Boron vacancies: calculated defect formation energy and maximum gap near the Fermi level

We consider 17 boron vacancies. Their defect formation energy and maximum gap near the Fermi level were calculated at the PBEsol level with VASP 6.6.1 and are listed in the table.

```
crystal    crystal structure                                     defect  defect formation energy (eV)  max. gap near the Fermi level (eV)
GaBP2                    R3m                B vacancy, cell of 27 atoms                         0.906                               0.675
BAs                 wurtzite                B vacancy, cell of 35 atoms                         2.129                               0.576
B                       R-3m  B vacancy (7-fold site), cell of 47 atoms                         3.276                               0.597
BP               zinc blende                B vacancy, cell of 31 atoms                         3.894                               0.481
AlBN2                     Pm                B vacancy, cell of 31 atoms                         5.090                               1.626
AlInB4N6                  Cm  B vacancy (site 2 of 4), cell of 35 atoms                         5.379                               0.979
LaBN2                    P-1  B vacancy (site 1 of 3), cell of 23 atoms                         5.613                               1.330
BC2N                    Pmm2                B vacancy, cell of 31 atoms                         5.721                               0.741
CsRbB2C14               Imm2                B vacancy, cell of 35 atoms                         6.816                               1.038
Al2B3N5                  R3m  B vacancy (site 3 of 3), cell of 39 atoms                         6.990                               1.671
AlGaB4N6                  Pm  B vacancy (site 3 of 4), cell of 23 atoms                         7.344                               1.810
BN                         –         B vacancy, sheet, cell of 31 atoms                         7.457                               2.977
AlB5N6                    R3  B vacancy (site 1 of 3), cell of 47 atoms                         7.901                               4.493
MgTiB2O6                 R-3                B vacancy, cell of 39 atoms                        10.434                               2.534
Mg3B2O6                 Pnnm                B vacancy, cell of 43 atoms                        10.569                               3.856
KBe2BO3F2                R32                B vacancy, cell of 35 atoms                        11.646                               4.630
BPO4                     I-4                B vacancy, cell of 29 atoms                        11.707                               5.914
```

A higher defect formation energy is mostly accompanied by a larger maximum gap near the Fermi level in this set, though not in every case. The B vacancy in BP runs against this trend. Its defect formation energy is higher than that of the B vacancy in GaBP2 (3.894 eV against 0.906 eV), yet its maximum gap near the Fermi level is smaller (0.481 eV against 0.675 eV). A mean defect formation energy of 11.089 eV is found for the 4 crystals that contain oxygen, compared with 5.270 eV for the rest. The defect formation energy ranges from 0.906 eV for the B vacancy in GaBP2 to 11.707 eV for the B vacancy in BPO4. The energies of the defects, which are neutral, are calculated for exchange of atoms with the pure elements.